The table lists elastic constant C11 and mean nearest-neighbour distance for 7 crystals with the bcc structure, calculated with optB88-vdW in CP2K 2026.2.

| crystal | C11 (GPa) | mean nearest-neighbour distance (Å) |
|---|---|---|
| K | 5 | 4.5435 |
| Li | 16 | 2.9732 |
| Nb | 242 | 2.8743 |
| Ag | 81 | 2.8712 |
| Ta | 270 | 2.8685 |
| W | 511 | 2.7536 |
| Mo | 460 | 2.7387 |

The highest elastic constant C11 in the table belongs to W (511 GPa), the lowest to K (5 GPa). Crystals with a higher elastic constant C11 tend to have a smaller mean nearest-neighbour distance. Compared with Ag, Nb has a higher elastic constant C11 (242 GPa against 81 GPa) but a larger mean nearest-neighbour distance (2.8743 Å against 2.8712 Å), contrary to the tendency.